# Calculated band gap and effective hole mass of crystals that contain sulfur

The calculations used LAK as implemented in VASP. They were carried out for 7 crystals that contain sulfur. The table gives the resulting band gap and effective hole mass. Structures were not relaxed in this step. They had been relaxed beforehand with r2SCAN+rVV10. Unlike the other columns, the mean atomic mass is fixed by the formula.

| crystal | mean atomic mass (u) | band gap (eV) | hole mass (mₑ) |
|---|---|---|---|
| WMo3Te4Se3S (Pm) | 104 | 1.00 | 1.301 |
| WMo3TeSe3S4 (Pm) | 80 | 0.99 | 0.937 |
| WMo3Se3S5 (Pm) | 72 | 0.96 | 0.821 |
| HfPdS4 (P2/m) | 69 | 0.55 | 0.651 |
| GeSb2S4 (R3m) | 63 | 0.42 | 0.613 |
| CdPbSeS (R3m) | 108 | 1.31 | 0.591 |
| GeSeS (P6_3mc) | 61 | 0.41 | 0.589 |

Sorted by band gap, the table starts with GeSeS at 0.41 eV. It ends with CdPbSeS at 1.31 eV. The order by band gap and the order by mean atomic mass are identical for every crystal in the table.

These calculations do not show whether every crystal here can be made. Some of them exist only on paper.